Calculated density of states near the Fermi level, surface energy and band gap of films that contain indium

Below are the density of states near the Fermi level, surface energy and band gap of 11 films that contain indium. The values come from PBE calculations done in Quantum ESPRESSO, not from measurement.

```
crystal         crystal structure    film  DOS within 0.2 eV of the Fermi level (states/eV per atom)  surface energy (J/m²)  band gap (eV)
In2TeSe(110)               P4/mmm   9.2 Å                                                        0.4                  0.158            0.0
In2CO(11-20)                 P3m1   5.5 Å                                                        0.3                  0.949            0.0
InAgAu3(11-20)               P3m1   9.2 Å                                                        0.4                  0.633            0.0
La2InNi2(101)              P4/mbm   5.2 Å                                                        1.0                  0.938            0.0
LiInAg2(110)              Heusler   9.4 Å                                                        0.3                  0.659            0.0
In3Pd2(10-10)               P-3m1   8.0 Å                                                        0.4                  0.966            0.0
Hf2InC(10-10)            P6_3/mmc  14.4 Å                                                        0.5                  2.357            0.0
MgIn(110)                  P4/mmm  11.6 Å                                                        0.5                  0.534            0.0
In2Au(111)           antifluorite  15.5 Å                                                        0.4                  0.471            0.0
InNi2Sn(110)              Heusler   9.0 Å                                                        0.6                  0.588            0.0
In2Ir(010)                   Fddd   7.5 Å                                                        0.6                  0.943            0.0
```

Hf2InC(10-10) has the highest surface energy in the table, 2.357 J/m², and In2TeSe(110) the lowest, 0.158 J/m². The surface energy does not follow the density of states near the Fermi level in any clear way in this set.